This brief covers 8 crystals that contain titanium. The elastic constant C44, longitudinal speed of sound and effective hole mass in the table come from my PBE calculations in Quantum ESPRESSO.

| crystal | structure | C44 (GPa) | longitudinal speed of sound (km/s) | hole mass (mₑ) |
|---|---|---|---|---|
| Ti2SnPbO6 | P4mm | 28 | 4.258 | 0.6 |
| BaTiO3 | R3m | 29 | 4.972 | 1.6 |
| Mg2ZrTiS6 | R3 | 29 | 6.091 | 0.6 |
| ZrTiPb2O6 | P4/mmm | 77 | 5.893 | 0.5 |
| TiNiGe | half-Heusler | 93 | 6.258 | 0.9 |
| PbTiO3 | cubic perovskite | 97 | 6.032 | 0.4 |
| TiNiSi | half-Heusler | 103 | 7.389 | 1.1 |
| TiO2 | P4_2/mnm | 117 | 9.246 | 3.4 |

I find the highest longitudinal speed of sound for TiO2 (9.246 km/s) and the lowest for Ti2SnPbO6 (4.258 km/s). Where the longitudinal speed of sound is higher, the elastic constant C44 is usually higher too. Mg2ZrTiS6 and ZrTiPb2O6 do not fit the tendency. With 6.091 km/s against 5.893 km/s, Mg2ZrTiS6 has the higher longitudinal speed of sound, while its elastic constant C44 of 29 GPa is lower than the 77 GPa of ZrTiPb2O6. Mean longitudinal speed of sound: 5.394 km/s for the 3 crystals that contain lead, 6.791 km/s for all others. I note that Mg2ZrTiS6 and PbTiO3 are close in longitudinal speed of sound, 6.091 km/s versus 6.032 km/s, yet far apart in elastic constant C44, 29 GPa versus 97 GPa.